This table gathers net spin moment per atom and density of states near the Fermi level for 9 crystals of space group I4/mmm. All of them came from LDA calculations run in CP2K. The structures used here had first been relaxed with PBEsol.

| crystal | net moment per atom (μB) | DOS within 0.2 eV of the Fermi level (states/eV per atom) |
|---|---|---|
| MgFe2O3 | 1.3 | 0.3 |
| NaFe2Sb2 | 0.9 | 0.5 |
| CaCo2As2 | 0.3 | 0.6 |
| CaCo2P2 | 0.2 | 0.6 |
| LaCo2P2 | 0.2 | 0.7 |
| FeCo2 | 1.9 | 0.8 |
| CsFe2As2 | 0.3 | 0.9 |
| FeNi3 | 1.2 | 1.0 |
| ZrFe2Ge2 | 0.4 | 1.1 |

In this table, the density of states near the Fermi level and the net spin moment per atom showed no clear relation to each other.